# Effective hole mass, effective electron mass and density of crystals of space group Imm2

Below are effective hole mass, effective electron mass and density of 10 crystals of space group Imm2. All values were calculated with revTPSS in VASP.

```
crystal     hole mass (mₑ)  electron mass (mₑ)  density (g/cm³)
Hf2SiGeO8             1.68                 0.4            7.576
SiGeSn2O8             1.35                 0.2            6.106
Zn2CdHg2S5            0.26                 0.1            5.735
YAlGaN3               0.41                 0.2            5.710
LaScAl2O6             1.06                 1.5            5.362
Cd3TeSeS              0.20                 0.1            5.344
Zn3TeSeS              0.27                 0.1            5.250
MgZn2Hg2S5            0.33                 0.1            5.234
Zr2SiGeO8             1.73                 0.4            5.221
Al3B2As3P2            0.28                 0.4            3.567
```

The density is highest for Hf2SiGeO8, at 7.576 g/cm³, and lowest for Al3B2As3P2, at 3.567 g/cm³. Here the effective hole mass says little about the density. Among the 3 crystals that contain germanium, the mean density is 6.301 g/cm³. Among the others it is 5.172 g/cm³.